This entry collects density and Debye temperature of 13 crystals that contain lithium. We calculated everything with LDA, using VASP.

| crystal | structure | density (g/cm³) | elastic Debye temperature (K) |
|---|---|---|---|
| LiCoIrSi | F-43m | 10.98 | 498 |
| LiTaO3 | cubic perovskite | 6.55 | 598 |
| LiCdN | half-Heusler | 6.12 | 336 |
| LiAlTe2 | R-3m | 5.19 | 281 |
| LiZnAs | half-Heusler | 4.99 | 400 |
| Li2TeO3 | Cc | 4.47 | 355 |
| LiZnP | half-Heusler | 3.88 | 523 |
| Li3PSe4 | I-42m | 3.55 | 191 |
| BaCaLi2H6 | Fm-3m | 3.15 | 608 |
| Li3PSe2S2 | Fmm2 | 2.86 | 239 |
| BaLi5 | P6/mmm | 1.79 | 172 |
| LiMg | CsCl type | 1.37 | 459 |
| NaLi3H4 | Pm-3m | 1.09 | 906 |

Density and Debye temperature look unrelated in this set, at least as far as we can tell from the table. NaLi3H4 comes out with the highest Debye temperature, 906 K. The lowest Debye temperature belongs to BaLi5, at 172 K.

One caveat: calculations of this type can't tell whether all of these crystals can be made, and some are only on paper.